Films that contain silicon: electron affinity, ionisation energy and band gap

This table holds electron affinity, ionisation energy and band gap of 11 films that contain silicon. None of it is measured. I calculated everything with r2SCAN in VASP 6.6.1. Before computing the values, I relaxed the structures with PBE.

<table>
<tr><th>crystal</th><th>crystal structure</th><th>film</th><th>electron affinity (eV)</th><th>ionisation energy (eV)</th><th>band gap (eV)</th></tr>
<tr><td>SiC(10-10)</td><td>P6_3mc</td><td>10.7 Å, H-capped</td><td>2.225</td><td>5.182</td><td>2.96</td></tr>
<tr><td>HfSiC2(11-20)</td><td>R3m</td><td>9.9 Å</td><td>2.797</td><td>3.795</td><td>1.00</td></tr>
<tr><td>SiGe(110)</td><td>zinc blende</td><td>7.9 Å, H-capped</td><td>3.259</td><td>4.769</td><td>1.51</td></tr>
<tr><td>SiGe5(100)</td><td>Imm2</td><td>8.1 Å, H-capped</td><td>3.358</td><td>4.688</td><td>1.33</td></tr>
<tr><td>SiSn(100)</td><td>Pmm2</td><td>14.9 Å, H-capped</td><td>3.649</td><td>4.593</td><td>0.94</td></tr>
<tr><td>TiSiO4(100)</td><td>Pmn2_1</td><td>8.5 Å</td><td>4.011</td><td>6.560</td><td>2.55</td></tr>
<tr><td>TaSiC2(11-20)</td><td>R3m</td><td>6.4 Å</td><td>4.040</td><td>4.348</td><td>0.31</td></tr>
<tr><td>Si5S2O8(001)</td><td>–</td><td>9 Å, S at the surface</td><td>4.056</td><td>7.385</td><td>3.33</td></tr>
<tr><td>SiGeO4(001)</td><td>P2_1/c</td><td>9.4 Å</td><td>4.304</td><td>7.525</td><td>3.22</td></tr>
<tr><td>SiO2(0001)</td><td>P3_121</td><td>7.4 Å</td><td>4.820</td><td>8.820</td><td>4.00</td></tr>
<tr><td>SnSiO4(110)</td><td>I4_1/amd</td><td>11.6 Å</td><td>6.003</td><td>8.313</td><td>2.31</td></tr>
</table>

Of all entries, SnSiO4(110) has the largest electron affinity (6.003 eV) and SiC(10-10) the smallest (2.225 eV). Crystals with a higher ionisation energy mostly have a larger electron affinity too. One exception: SiC(10-10) has a higher ionisation energy than TaSiC2(11-20), 5.182 eV against 4.348 eV, but its electron affinity is smaller, 2.225 eV against 4.040 eV. A further case is SiGe(110) and SiSn(100). SiGe(110) has a higher ionisation energy than SiSn(100) (4.769 eV vs. 4.593 eV), while its electron affinity is smaller (3.259 eV vs. 3.649 eV). 5 crystals contain oxygen. Their electron affinity averages 4.639 eV, against 3.221 eV for the remaining ones.